The table lists gap between filled and empty levels and maximum atomic spin moment for 13 point defects in crystals that contain oxygen, all calculated with HSE06 in the unnamed plane-wave code.

| crystal | crystal structure | defect | gap between filled and empty levels (eV) | max. spin moment of an atom (μB) |
|---|---|---|---|---|
| HfO2 | P4_2/nmc | 12.5% W | 2.8 | 1.13 |
| SrO2 | Cmcm | Sc-doped, cell of 48 atoms | 2.5 | 0.79 |
| Sr3GeO5 | P-43m | Ge vacancy, cell of 35 atoms | 2.4 | 0.72 |
| SrTiO3 | I4/mcm | C-doped, cell of 40 atoms | 2.3 | 1.08 |
| LaVO4 | P2_1/c | Ti-doped, cell of 24 atoms | 2.3 | 0.72 |
| MoO3 | P2_1/c | Lu-doped, cell of 32 atoms | 1.9 | 0.91 |
| Ta2O5 | Cmmm | 25% Sn | 1.9 | 0.76 |
| NbGaO4 | C2/m | 25% Zn | 1.6 | 0.74 |
| Y2O3 | C2/m | Sn-doped, cell of 30 atoms | 1.2 | 0.17 |
| LiTaO3 | R3c | In-doped, cell of 40 atoms | 1.2 | 0.57 |
| ZrSiO4 | I4_1/amd | B-doped, cell of 48 atoms | 1.1 | 0.20 |
| In2O3 | R-3c | 6.25% Li | 0.7 | 0.57 |
| TiO2 | I4_1/amd | Y-doped, cell of 54 atoms | 0.7 | 0.23 |

At the top of the range sits HfO2 with 12.5% W, with a maximum atomic spin moment of 1.13 μB. Sn-doped Y2O3 is at the bottom with 0.17 μB. On the whole, maximum atomic spin moment and gap between filled and empty levels rise together. Where the maximum atomic spin moment is larger, the gap between filled and empty levels is mostly larger too. Compared with the Ge vacancy in Sr3GeO5, Lu-doped MoO3 has a larger maximum atomic spin moment, 0.91 μB against 0.72 μB, and nevertheless a smaller gap between filled and empty levels, 1.9 eV against 2.4 eV.